The following table gathers 16 crystals that contain tin. For each of them, the Young's modulus, longitudinal speed of sound, elastic constant C13 and Poisson's ratio were obtained by calculation with MACE-MPA-0 in MACE 0.3.16.

| crystal | structure | Young's modulus (GPa) | longitudinal speed of sound (km/s) | C13 (GPa) | Poisson's ratio |
|---|---|---|---|---|---|
| Pt3SnTe8 | P-3m1 | 64.83 | 3.12 | 40 | 0.295 |
| MoSn2 | P6_222 | 128.00 | 4.16 | 74 | 0.277 |
| V4GeSnC4 | P3m1 | 85.56 | 5.63 | 87 | 0.393 |
| LaIn2Sn | P4/mmm | 70.98 | 3.43 | 33 | 0.256 |
| Ba3Nb2SnO9 | P4/mmm | 186.84 | 5.92 | 72 | 0.261 |
| HfSnTe4 | I-4 | 16.26 | 1.82 | 8 | 0.227 |
| CuPdSn | I4/mmm | 81.44 | 3.93 | 91 | 0.370 |
| ZrSnPb2O6 | P4/mmm | 192.12 | 5.53 | 93 | 0.292 |
| CdSnPb2Se4 | R3m | 45.04 | 3.12 | 38 | 0.342 |
| SiGeSn2O8 | I-4 | 134.94 | 6.43 | 132 | 0.382 |
| SrSn2PbO6 | P4/mmm | 205.51 | 5.77 | 80 | 0.256 |
| Sn4Se3S5 | R3m | 55.41 | 3.69 | 15 | 0.233 |
| CdSnS2 | P4/mmm | 57.37 | 3.97 | 35 | 0.328 |
| Co6SiGeSn | P-6 | 122.25 | 5.07 | 137 | 0.368 |
| Ni6Cu2AuSn3 | P-3m1 | 76.85 | 4.28 | 102 | 0.416 |
| BaSnSeO2 | P4/mmm | 107.26 | 4.71 | 26 | 0.260 |

As a broad tendency, the crystals with the higher elastic constant C13 are also those with the higher Poisson's ratio, but the tendency admits exceptions. Compare SrSn2PbO6 with CdSnS2. The elastic constant C13 is 80 GPa for SrSn2PbO6 and 35 GPa for CdSnS2, so that of SrSn2PbO6 is higher. Even so, the Poisson's ratio of SrSn2PbO6, 0.256, is lower than that of CdSnS2, 0.328. Averaged over the 3 crystals that contain germanium, the Poisson's ratio comes to 0.381, compared with 0.293 for the rest.